### Crystals of two elements and their minimum direct gaps

For 8 crystals of two elements I have computed the minimum direct gaps with r2SCAN, using VASP. The results are collected in the table below. Before these calculations, I relaxed the structures with a different method, PBEsol. Unlike the other columns, the mean atomic mass requires no calculation of the kind described here, since it is fixed by the formula.

| crystal | mean atomic mass (u) | minimum direct gap (eV) |
|---|---|---|
| HfO2 (Pbca) | 70.16 | 4.560 |
| Ta2O5 (Pmm2) | 63.13 | 3.123 |
| ZnTe (wurtzite) | 96.49 | 1.952 |
| CuCl (wurtzite) | 49.50 | 1.095 |
| Si2Ge3 (R3m) | 54.81 | 1.073 |
| Sn3N4 (Fd-3m) | 58.88 | 0.933 |
| SiGe3 (P-6m2) | 61.49 | 0.566 |
| MnO2 (Pnnm) | 28.98 | 0.342 |

There is a tendency, though not a strict one, for the mean atomic mass to increase with the minimum direct gap. I note an exception in CuCl and SiGe3. Although CuCl has a larger minimum direct gap (1.095 eV) than SiGe3 (0.566 eV), its mean atomic mass of 49.50 u is lower than the 61.49 u found for SiGe3. The minimum direct gap ranges from 0.342 eV for MnO2 to 4.560 eV for HfO2. If I take only the 3 crystals that contain oxygen, the mean minimum direct gap comes to 2.675 eV. The remaining crystals give a mean of 1.124 eV.